The table below lists the densities of 10 crystals that contain silicon, which I calculated with MACE-MPA-0 in MACE 0.3.16. I have included the mean atomic mass, but it was not calculated in the same sense as the other columns. It comes from the formula alone.

| crystal | density (g/cm³) | mean atomic mass (u) |
|---|---|---|
| Si9Ge5 (C2) | 3.4 | 44.0 |
| SiGeSn2S8 (Cmm2) | 3.8 | 49.6 |
| SiPb2Se4 (P2_1/c) | 5.8 | 108.3 |
| HfTi3Si3Ge (Pm) | 6.3 | 59.9 |
| NbWSi4 (C2/m) | 7.7 | 64.8 |
| HfTaSi4 (P2/c) | 8.6 | 78.6 |
| WMoSi2Ge2 (P4mm) | 9.2 | 80.2 |
| Pt2Ru2Si3Ge (Pm) | 10.4 | 93.6 |
| HfTa2SiC2 (P3m1) | 12.2 | 98.7 |
| Pt2Si (Pnma) | 15.4 | 139.4 |

Of the crystals in the table, Pt2Si has the highest density (15.4 g/cm³) and Si9Ge5 the lowest (3.4 g/cm³). As a rough rule, the higher the density, the higher the mean atomic mass, with some exceptions. Compare HfTaSi4 and SiPb2Se4. The density is 8.6 g/cm³ for HfTaSi4 and 5.8 g/cm³ for SiPb2Se4, the mean atomic mass 78.6 u and 108.3 u. Here the crystal with the higher density has the lower mean atomic mass, contrary to the trend. I find SiPb2Se4 less dense than HfTaSi4 even though its atoms are heavier. This follows entirely from the volume per atom, which is 30.89 Å³ for SiPb2Se4 and 15.25 Å³ for HfTaSi4. Splitting the table into the 5 crystals that contain germanium and the rest, I find mean values of density of 6.6 g/cm³ and 9.9 g/cm³.